Calculated values: mean nearest-neighbour distance and Fermi velocity of crystals that contain manganese

In the following table, 9 crystals that contain manganese are compared by their mean nearest-neighbour distance and Fermi velocity, as calculated with PBE in VASP 6.6.1. Values of the mean atomic mass come from the chemical formula alone and are not outputs of the calculations.

\begin{tabular}{lrrr}
\hline
crystal & mean atomic mass (u) & mean nearest-neighbour distance (Å) & mean Fermi velocity (×10⁵ m/s) \\
\hline
MnGeN2 (P3m1) & 38.9 & 1.92 & 2.545 \\
Mn2FeNi (P4/mmm) & 56.1 & 2.47 & 2.620 \\
MnFeCo2 (Immm) & 57.2 & 2.45 & 2.856 \\
Mn3Ga (I4/mmm) & 58.6 & 2.59 & 2.893 \\
MnRu2Ge (Heusler) & 82.4 & 2.60 & 2.911 \\
MnCo2Pd (P4mm) & 69.8 & 2.52 & 3.044 \\
Mn2FeIr (Heusler) & 89.5 & 2.54 & 3.119 \\
MnGaNiPt (F-43m) & 94.6 & 2.62 & 4.788 \\
MnPt (P4/mmm) & 125.0 & 2.72 & 6.021 \\
\hline
\end{tabular}

As a rule, though with some exceptions, the mean atomic mass is higher for crystals whose Fermi velocity is higher. Against this tendency, the mean atomic mass of MnCo2Pd is lower than that of MnRu2Ge, 69.8 u as opposed to 82.4 u, even though MnCo2Pd has the higher Fermi velocity of the two (3.044 ×10⁵ m/s as opposed to 2.911 ×10⁵ m/s). The highest Fermi velocity belongs to MnPt (6.021 ×10⁵ m/s), the lowest to MnGeN2 (2.545 ×10⁵ m/s).